# Work function, density of states near the Fermi level and mean nearest-neighbour distance of films that contain tantalum

Unnamed-code calculations at the r2SCAN level gave the work function, density of states near the Fermi level and mean nearest-neighbour distance of 15 films that contain tantalum shown in the table.

```
crystal           crystal structure                     film  work function (eV)  DOS within 0.2 eV of the Fermi level (states/eV per atom)  mean nearest-neighbour distance (Å)
ZrTi2TaSi4(100)                   –  10 Å, Ta at the surface               4.059                                                      0.469                                2.548
TaNbRu2(110)                 P4/mmm                    6.5 Å               4.636                                                      0.731                                2.651
Ta8Co(110)                   I4/mmm                    6.8 Å               4.900                                                      1.117                                2.723
Zr2TaSiC4(11-20)               P3m1                    8.5 Å               3.190                                                      0.257                                2.006
HfTaNbC3(110)                  I4mm                    6.7 Å               3.294                                                      0.217                                2.180
TaW(010)                       Cmmm                   11.6 Å               4.884                                                      0.755                                2.745
TaNb2Ru4W(010)                    –   12 Å, W at the surface               4.846                                                      0.783                                2.597
Ta2In3(110)                       –  13 Å, Ta at the surface               4.718                                                      1.644                                2.920
Ti4Ta(10-10)                      –  13 Å, Ta at the surface               4.019                                                      1.273                                2.709
TaMoCN(11-20)                 P-6m2                    7.2 Å               3.668                                                      0.336                                2.061
Ti3Ta2VC3(11-20)                  –    9 Å, V at the surface               3.384                                                      0.727                                2.050
Ta8Au(110)                   I4/mmm                   20.4 Å               4.817                                                      0.888                                2.823
ZrTa2N3(10-10)                P-62m                   18.3 Å               4.810                                                      0.330                                2.106
Ta2N(10-11)                   P-31m                   10.0 Å               3.619                                                      0.567                                2.093
TiTaNb2Ru4(010)                   –  12 Å, Ti at the surface               3.609                                                      0.976                                2.623
```

With 4.900 eV, Ta8Co(110) has the largest work function in the table, while Zr2TaSiC4(11-20) has the smallest, 3.190 eV. For most crystals in the table, a larger mean nearest-neighbour distance corresponds to a larger work function. One exception is Ti4Ta(10-10). Its mean nearest-neighbour distance is larger than that of ZrTa2N3(10-10) (2.709 Å against 2.106 Å), but its work function, 4.019 eV, is smaller than that of ZrTa2N3(10-10), 4.810 eV. Averaged over the 4 crystals that contain carbon, the work function is 3.384 eV, compared with 4.447 eV for the remaining crystals. The mean nearest-neighbour distance of TaNb2Ru4W(010) is 2.597 Å and that of TiTaNb2Ru4(010) is 2.623 Å, almost equal. Their work functions differ clearly, 4.846 eV against 3.609 eV.